# Crystals that contain magnesium compared by formation energy, volume per atom and band gap

For 15 crystals that contain magnesium, we calculated the formation energy, volume per atom and band gap with r2SCAN+D3(BJ) in VASP 6.6.1, and the results are listed in the table. The mean atomic mass in the table is not a calculated result. It follows directly from the chemical formula.

| crystal | structure | mean atomic mass (u) | formation energy (eV/atom) | volume per atom (Å³) | band gap (eV) |
|---|---|---|---|---|---|
| MgI2 | CdI2 type | 92.7 | -1.4706 | 34.242 | 4.11 |
| Mg3TeSe2 | Cmc2_1 | 59.7 | -1.3160 | 27.995 | 3.25 |
| MgO | rock salt | 20.2 | -3.1117 | 9.090 | 5.89 |
| Mg2CdBi2 | P-3m1 | 115.8 | -0.1200 | 28.269 | 0.00 |
| MgSnO2 | Pmm2 | 43.8 | -1.9616 | 16.451 | 1.57 |
| Mg3PbSe2S2 | Cmmm | 62.8 | -1.2918 | 21.077 | 1.71 |
| Mg6TeSe5 | P31m | 55.7 | -1.3893 | 26.853 | 3.27 |
| Mg3Cu2Cl2O4 | I4/mmm | 30.4 | -1.6634 | 12.718 | 0.00 |
| MgTe | rock salt | 76.0 | -0.9980 | 25.681 | 0.97 |
| MgAl2O4 | spinel | 20.3 | -3.3620 | 9.325 | 6.32 |
| Mg3AsP | Pmm2 | 35.8 | -0.7197 | 22.312 | 1.62 |
| Mg2SbSe2 | P6_3/mmc | 65.7 | -0.5355 | 24.893 | 0.00 |
| MgBr2 | CdI2 type | 61.4 | -1.9082 | 26.314 | 5.22 |
| MgTiSe3 | P4mm | 61.8 | -0.9701 | 28.528 | 0.93 |
| Mg3Sb2 | P-3m1 | 63.3 | -0.4790 | 25.596 | 0.53 |

A higher mean atomic mass usually goes with a larger volume per atom in this table. This is a tendency, and it has exceptions. A counterexample is Mg2SbSe2, which has a higher mean atomic mass than Mg3TeSe2 (65.7 u against 59.7 u) and still a volume per atom that is smaller (24.893 Å³ against 27.995 Å³). Another pair that goes against the trend is Mg3PbSe2S2 and Mg6TeSe5. The mean atomic mass of Mg3PbSe2S2 is higher, 62.8 u versus 55.7 u, but its volume per atom of 21.077 Å³ is smaller than the 26.853 Å³ of Mg6TeSe5. Of all the crystals listed, MgI2 has the largest volume per atom (34.242 Å³) and MgO the smallest (9.090 Å³). It helps to group the crystals. Those that contain oxygen, 4 in all, have a mean volume per atom of 11.896 Å³, while the others come to 26.524 Å³.